Mean nearest-neighbour distance, formation energy and density across crystals of space group R-3m that contain carbon

The mean nearest-neighbour distance, formation energy and density below are computed values. We got them with PBE in GPAW, for 12 crystals of space group R-3m that contain carbon. Everything is calculated except the mean atomic mass. That one you read off the formula. One thing about PBE: it usually gives slightly larger volumes than measured. The densities are slightly low as a result.

\begin{tabular}{lrrrr}
\hline
crystal & mean atomic mass (u) & mean nearest-neighbour distance (Å) & formation energy (eV/atom) & density (g/cm³) \\
\hline
CaCN2 & 20 & 1.547 & -0.90 & 2.238 \\
B13C2 & 11 & 1.638 & -0.09 & 2.443 \\
Ti8C5 & 34 & 2.116 & -0.78 & 4.553 \\
BaC2 & 54 & 1.870 & 0.08 & 4.567 \\
ZrVC2 & 42 & 2.186 & -0.61 & 6.308 \\
Zr2CN & 52 & 2.319 & -1.40 & 6.902 \\
HfTiC2 & 63 & 2.235 & -0.89 & 9.082 \\
ZrTaC2 & 74 & 2.271 & -0.85 & 10.234 \\
ZrWC2 & 75 & 2.233 & -0.49 & 10.790 \\
HfMoC2 & 75 & 2.231 & -0.50 & 10.897 \\
Ta2SiC & 100 & 2.329 & -0.39 & 11.777 \\
Ta8C5 & 116 & 2.191 & -0.60 & 14.543 \\
\hline
\end{tabular}

Now compare the mean nearest-neighbour distance with the density. A larger mean nearest-neighbour distance mostly comes with a higher density. But look at Zr2CN and Ta8C5. Zr2CN has the larger mean nearest-neighbour distance, 2.319 Å against 2.191 Å. Yet its density is lower: 6.902 g/cm³ against 14.543 g/cm³. For the mean nearest-neighbour distance, the two ends are Ta2SiC at 2.329 Å and CaCN2 at 1.547 Å. Compare ZrVC2 and Ta8C5. The mean nearest-neighbour distance is almost the same, 2.186 Å and 2.191 Å. The density isn't: 6.308 g/cm³ against 14.543 g/cm³.